This update covers 8 crystals of space group Cm, with the formation energy and band gap of each calculated with LDA in SIESTA.

```
crystal         formation energy (eV/atom)  band gap (eV)
In4As3P                            -0.2029           0.00
AlGa2InSb4                         -0.1043           0.00
Si3Ge2SnC2                          0.2966           0.00
ZrSiC2                             -0.1320           0.30
Al2Ga2InSb5                        -0.1299           0.49
Al4SbAsP2                          -0.4311           0.74
Mg2Zn3CdTe2Se4                     -0.6670           0.89
MgZn3Se2S2                         -0.8633           1.64
```

As a rough rule here, the higher the formation energy, the smaller the band gap. The trend does not hold for Al2Ga2InSb5 compared with In4As3P. With -0.1299 eV/atom against -0.2029 eV/atom, Al2Ga2InSb5 has the higher formation energy, but its band gap of 0.49 eV is larger than that of In4As3P, which is 0.00 eV. If we take only the 3 crystals that contain indium, their mean band gap is 0.16 eV, while the rest of the table averages 0.71 eV.